Using the unnamed code with r2SCAN, the distance to the site's neighbours, gap between filled and empty levels and maximum atomic spin moment were calculated for 9 point defects in crystals that contain oxygen, and the table below gives the values.

| crystal | crystal structure | defect | mean distance to neighbours (Å) | gap between filled and empty levels (eV) | max. spin moment of an atom (μB) |
|---|---|---|---|---|---|
| GeO2 | P4_12_12 | Fe-doped, cell of 24 atoms | 1.771 | 1.182 | 3.07 |
| Zr3TiO8 | P-43m | 3.12% N | 1.881 | 0.000 | 0.49 |
| WO3 | P6/mmm | 16.7% Pt | 1.915 | 0.000 | 0.53 |
| MgAl2O4 | Cmcm | Co-doped, cell of 70 atoms | 1.994 | 1.137 | 2.97 |
| BeO | wurtzite | 6.25% P | 2.001 | 1.071 | 0.31 |
| AlGa3O6 | R3 | 16.7% Ge | 2.103 | 0.000 | 0.20 |
| Na4SeSO8 | F222 | F-doped, cell of 28 atoms | 2.186 | 1.220 | 0.22 |
| ZrO2 | P2_1/c | 6.25% Lu | 2.240 | 0.000 | 0.11 |
| ZnAlNO | Pmc2_1 | As-doped, cell of 32 atoms | 2.313 | 0.341 | 0.31 |

Among these crystals, the largest distance to the site's neighbours belongs to As-doped ZnAlNO (2.313 Å) and the smallest distance to the site's neighbours to Fe-doped GeO2 (1.771 Å). Where the distance to the site's neighbours is larger, the maximum atomic spin moment is mostly smaller. As-doped ZnAlNO and AlGa3O6 with 16.7% Ge run against this tendency: the distance to the site's neighbours of As-doped ZnAlNO is larger (2.313 Å against 2.103 Å), yet its maximum atomic spin moment is larger (0.31 μB against 0.20 μB). Further, the maximum atomic spin moment of Co-doped MgAl2O4 (2.97 μB) is larger than that of Zr3TiO8 with 3.12% N (0.49 μB), even though Co-doped MgAl2O4 has the larger distance to the site's neighbours of the two, with 1.994 Å against 1.881 Å. For Co-doped MgAl2O4, the distance to the site's neighbours is 1.994 Å and the maximum atomic spin moment is 2.97 μB. For BeO with 6.25% P, the distance to the site's neighbours is nearly the same at 2.001 Å, while the maximum atomic spin moment is clearly different at 0.31 μB.